Debye temperature and elastic constant C13 of crystals of space group P3m1: Calculated Values

This table covers 12 crystals of space group P3m1. Their Debye temperature and elastic constant C13 come from SevenNet-l3i5 calculations run in SevenNet 0.13.0.

| crystal | elastic Debye temperature (K) | C13 (GPa) |
|---|---|---|
| Ti2NbCN2 | 732 | 197.2 |
| Y2Sc3GaN6 | 624 | 100.9 |
| HfTi4NbN6 | 620 | 206.5 |
| TiGeC2 | 505 | 130.2 |
| ScGaN2 | 474 | 114.1 |
| ZrHfWN3 | 364 | 240.8 |
| MgSnP2 | 287 | 29.0 |
| Cd4SiGeO8 | 273 | 77.2 |
| CoNiSbAs | 266 | 102.6 |
| Ga2InSbAs2 | 221 | 27.3 |
| Si3Sn5 | 199 | 39.4 |
| MgHg2S3 | 185 | 33.5 |

The highest elastic constant C13 in the table belongs to ZrHfWN3, at 240.8 GPa, and the lowest to Ga2InSbAs2, at 27.3 GPa. Where the elastic constant C13 is higher, the Debye temperature is usually higher too. ZrHfWN3 and Y2Sc3GaN6 run against this tendency: ZrHfWN3 has the higher elastic constant C13 (240.8 GPa against 100.9 GPa), yet its Debye temperature is lower, 364 K against 624 K. The 5 crystals that contain nitrogen have a mean elastic constant C13 of 171.9 GPa, the others one of 62.7 GPa.